Crystals of space group I4/mmm: minimum optical phonon frequency and mean nearest-neighbour distance

Listed here are 11 crystals of space group I4/mmm with their minimum optical phonon frequency and mean nearest-neighbour distance, calculated at the PET-OMat-S level using UPET.

```
crystal   min. optical phonon at Γ (cm⁻¹)  mean nearest-neighbour distance (Å)
Sn4PbSe5                              -42                                3.008
HfAu2                                  97                                2.914
MnAu2                                 101                                2.784
BaLi2Se2                               61                                2.757
Sr2MnS4                               -50                                2.526
LaSi2                                 167                                2.484
YSc2InN4                              112                                2.320
YSc2N3                                112                                2.233
Na2HgO2                               114                                2.150
HfTi2N3                               153                                2.112
Li2P2C                                106                                2.031
```

Where one crystal has a larger mean nearest-neighbour distance than another, its minimum optical phonon frequency is in most cases lower. Compared with Li2P2C, LaSi2 has a larger mean nearest-neighbour distance, 2.484 Å against 2.031 Å. Its minimum optical phonon frequency, however, is higher: 167 cm⁻¹ for LaSi2 and 106 cm⁻¹ for Li2P2C. HfAu2 and Sr2MnS4 also depart from the tendency. Although the mean nearest-neighbour distance of HfAu2 is larger, at 2.914 Å compared with 2.526 Å for Sr2MnS4, its minimum optical phonon frequency (97 cm⁻¹) is higher than that of Sr2MnS4 (-50 cm⁻¹). Sn4PbSe5 has the largest mean nearest-neighbour distance in the table, at 3.008 Å, while Li2P2C has the smallest, at 2.031 Å. Where the table gives a phonon frequency with a minus sign, the frequency is in fact imaginary. Such a mode means that the crystal is not stable in the form I computed.